For this exercise we calculated the minimum direct gaps of 17 crystals that contain sulfur with HSE03, using VASP, and collected the results in the table. We did not relax the structures again, since they had already been relaxed with PBEsol. Mind that the mean atomic mass was not calculated in the same sense as the other columns: it is fixed by the chemical formula.

```
crystal       structure  minimum direct gap (eV)  mean atomic mass (u)
Ge2BiSbS5            Cm                    0.420                    71
Pb4Se3S            Imma                    0.552                   137
Pb3SeS2           P-3m1                    0.596                   127
HgPbSeS            P3m1                    1.088                   130
MgZnHgS3           P3m1                    1.225                    64
Cd2SeS             P3m1                    1.575                    84
Zr3TiS8            Pmm2                    1.843                    48
Zn4TeSe2S          Pmm2                    1.976                    72
MgSc2S4          spinel                    2.384                    35
TiAg4S4           I-42m                    2.427                    68
MgCdS2              R3m                    2.804                    50
Na2S               Pnma                    3.038                    26
Rb2S       antifluorite                    3.241                    68
ZnS              P6_3mc                    3.285                    49
Mg4Se3S            P3m1                    3.581                    46
SrS           rock salt                    3.697                    60
BeSO4               I-4                    8.895                    18
```

Compare the mean atomic mass with the minimum direct gap: where the first is higher, the second is usually smaller. Compare Rb2S with Zr3TiS8. Although Rb2S has the higher mean atomic mass of the two (68 u against 48 u), its minimum direct gap of 3.241 eV is larger than the 1.843 eV of Zr3TiS8. No crystal in the table exceeds BeSO4 in minimum direct gap (8.895 eV), and none falls below Ge2BiSbS5 (0.420 eV).